**Data set on oxygen vacancies in crystals that contain oxygen: maximum shift of a host atom, outward shift of the neighbours and defect formation energy**

For 14 oxygen vacancies in crystals that contain oxygen, the maximum shift of a host atom, outward shift of the neighbours and defect formation energy were computed with SevenNet-l3i5+D3(BJ) using SevenNet 0.13.0, and the results are collected in the following table.

```
crystal    crystal structure                                               defect  max. shift of a host atom (Å)  mean outward shift of neighbours (Å)  defect formation energy (eV)
MgSn3O4                 Pmm2  O vacancy (next to 2 Mg and 2 Sn), cell of 31 atoms                          0.112                                  0.00                         4.294
ScInAu2O4              P-3m1  O vacancy (next to 1 Au and 3 Sc), cell of 31 atoms                          0.673                                 -0.16                         3.833
ZnGa2O4               spinel                          O vacancy, cell of 27 atoms                          0.548                                 -0.17                         5.399
Al2O3                   R-3c                          O vacancy, cell of 39 atoms                          0.265                                 -0.10                         8.082
ZrHfO4                    Pc            O vacancy (site 4 of 4), cell of 23 atoms                          0.153                                 -0.02                         6.753
NbAlPb2O6             P4/mmm  O vacancy (next to 1 Al and 1 Nb), cell of 29 atoms                          0.179                                  0.13                         4.665
In2Si2O7                C2/m            O vacancy (site 2 of 3), cell of 32 atoms                          0.379                                 -0.38                         5.442
ZrHf2TiO8                 Pm  O vacancy (next to 1 Hf and 2 Zr), cell of 23 atoms                          0.286                                  0.12                         5.850
Ta3NbO10                  Pm           O vacancy (site 8 of 10), cell of 27 atoms                          0.837                                  0.59                         5.884
Al2AsPO8                P222  O vacancy (next to 1 Al and 1 As), cell of 23 atoms                          1.556                                  0.63                         0.387
Zr3GeO8                I-42m            O vacancy (4-fold site), cell of 23 atoms                          0.309                                 -0.31                         3.852
Mg2ZnCdO4             P4/mmm  O vacancy (next to 4 Mg and 2 Zn), cell of 31 atoms                          0.208                                  0.02                         5.767
Al2CdSnO6              P-3m1           O vacancy (next to 3 Al), cell of 29 atoms                          0.497                                  0.18                         5.954
ZrHfTi2O8                 Cm            O vacancy (site 1 of 8), cell of 35 atoms                          0.253                                  0.22                         4.883
```

The lowest defect formation energy was calculated for the O vacancy in Al2AsPO8, 0.387 eV, whereas the O vacancy in Al2O3 reaches the highest defect formation energy in the set, 8.082 eV. The maximum shifts of a host atom and defect formation energies in the table show no consistent connection. All defects are taken as neutral. Their energies are given for exchange of atoms with the pure elements.